Sulfur vacancies in crystals that contain sulfur compared by maximum shift of a host atom, outward shift of the neighbours and maximum gap near the Fermi level

Below are 12 sulfur vacancies in crystals that contain sulfur. Their maximum shift of a host atom, outward shift of the neighbours and maximum gap near the Fermi level were calculated using GFN1-xTB as implemented in tblite 0.8.0.

```
crystal    crystal structure                                            defect  max. shift of a host atom (Å)  mean outward shift of neighbours (Å)  max. gap near the Fermi level (eV)
W2SeS3                  P3m1         S vacancy (site 3 of 3), cell of 23 atoms                           0.07                                 -0.06                               0.205
W4SeS7                    Cm         S vacancy (site 3 of 7), cell of 23 atoms                           0.07                                 -0.06                               0.239
ZrSeS                   Imma                       S vacancy, cell of 23 atoms                           0.09                                 -0.07                               0.254
WS2                 P6_3/mmc                       S vacancy, cell of 23 atoms                           0.07                                 -0.06                               0.269
W3MoSeS7                P3m1         S vacancy (site 7 of 7), cell of 47 atoms                           0.15                                 -0.08                               0.284
W4Se5S3                   Cm         S vacancy (site 1 of 3), cell of 23 atoms                           0.12                                 -0.06                               0.336
WMoSe2S2                P3m1         S vacancy (site 2 of 4), cell of 35 atoms                           0.16                                 -0.13                               0.484
W4TeS7                  P3m1         S vacancy (site 3 of 7), cell of 35 atoms                           0.12                                 -0.10                               0.552
TiS2                   Fd-3m                       S vacancy, cell of 23 atoms                           0.39                                  0.35                               0.665
W3MoSe2S6                 Cm         S vacancy (site 5 of 6), cell of 35 atoms                           0.18                                 -0.08                               0.799
Pt4SeS7                    –  S vacancy (site 3 of 3), sheet, cell of 35 atoms                           0.21                                 -0.17                               0.826
WMoS4                     Pm         S vacancy (site 2 of 4), cell of 35 atoms                           0.17                                 -0.08                               0.875
```

In most cases a crystal with a larger maximum gap near the Fermi level also has a larger maximum shift of a host atom. The tendency does not hold for the S vacancy in WMoS4 against the S vacancy in TiS2: the maximum gap near the Fermi level is larger for the S vacancy in WMoS4 (0.875 eV against 0.665 eV), whereas its maximum shift of a host atom is smaller (0.17 Å against 0.39 Å). Averaged over the 9 crystals that contain tungsten, the maximum shift of a host atom is 0.12 Å. For the others it is 0.23 Å.